Single layers and their calculated work function and density of states near the Fermi level

This table reports calculated work function and density of states near the Fermi level for 8 single layers. The calculations used r2SCAN in the unnamed plane-wave code. The crystal structures had been relaxed beforehand with PBEsol.

| crystal | work function (eV) | DOS within 0.2 eV of the Fermi level (states/eV per atom) |
|---|---|---|
| NiCuO4 | 8.0 | 0.326 |
| NbW2Se3S3 | 5.6 | 0.365 |
| ZnPd5Br2 | 5.2 | 0.785 |
| VPd5Br2 | 5.1 | 0.595 |
| CrNiS2Br2 | 5.7 | 0.309 |
| TaW2Se3S3 | 5.6 | 0.348 |
| Zr2VWTe8 | 4.9 | 0.416 |
| CoPd5Br2 | 5.3 | 0.805 |

The density of states near the Fermi level of CoPd5Br2, 0.805 states/eV per atom, is the highest density of states near the Fermi level in the set. At the other end lies CrNiS2Br2, with 0.309 states/eV per atom. Across the table, work function and density of states near the Fermi level tend to run in opposite directions: crystals with a larger work function mostly have a lower density of states near the Fermi level. Comparing CoPd5Br2 with Zr2VWTe8 gives a counterexample. The work function of CoPd5Br2 (5.3 eV) exceeds that of Zr2VWTe8 (4.9 eV), while the density of states near the Fermi level of CoPd5Br2 (0.805 states/eV per atom) is higher than that of Zr2VWTe8 (0.416 states/eV per atom). The 3 crystals that contain palladium have a mean density of states near the Fermi level of 0.728 states/eV per atom, the others one of 0.353 states/eV per atom.